## Computed density, mean nearest-neighbour distance, Young's modulus and band gap of selected crystals that contain oxygen

Using RPBE as implemented in VASP, the density, mean nearest-neighbour distance, Young's modulus and band gap of 7 crystals that contain oxygen were calculated. The results are shown below. The band gaps given by RPBE are as a rule smaller than measured band gaps. With RPBE, calculated volumes are usually slightly too large, and the densities correspondingly slightly too low.

| crystal | density (g/cm³) | mean nearest-neighbour distance (Å) | Young's modulus (GPa) | band gap (eV) |
|---|---|---|---|---|
| NaLaO2 (I4_1/amd) | 4.69 | 2.466 | 88 | 3.27 |
| Sc2TeO2 (I4/mmm) | 4.87 | 2.369 | 98 | 0.16 |
| Na2LaLuO4 (I-4m2) | 5.79 | 2.325 | 118 | 3.55 |
| Ba2TaAlO6 (Fm-3m) | 7.18 | 2.192 | 212 | 3.53 |
| SnO2 (rutile) | 6.49 | 2.100 | 207 | 0.52 |
| TiSnO4 (Cmmm) | 5.35 | 2.017 | 237 | 1.57 |
| TiO2 (rutile) | 4.04 | 1.971 | 267 | 1.84 |

Taken as a whole, the table shows a tendency for the mean nearest-neighbour distance to be smaller in crystals whose Young's modulus is higher. Not every pair follows the pattern. For Ba2TaAlO6 and SnO2, the Young's moduli are 212 GPa and 207 GPa, so Ba2TaAlO6 has the higher Young's modulus, yet the mean nearest-neighbour distances are 2.192 Å and 2.100 Å, and the mean nearest-neighbour distance of Ba2TaAlO6 is the larger one. The Young's modulus is highest for TiO2 and lowest for NaLaO2, with values of 267 GPa and 88 GPa.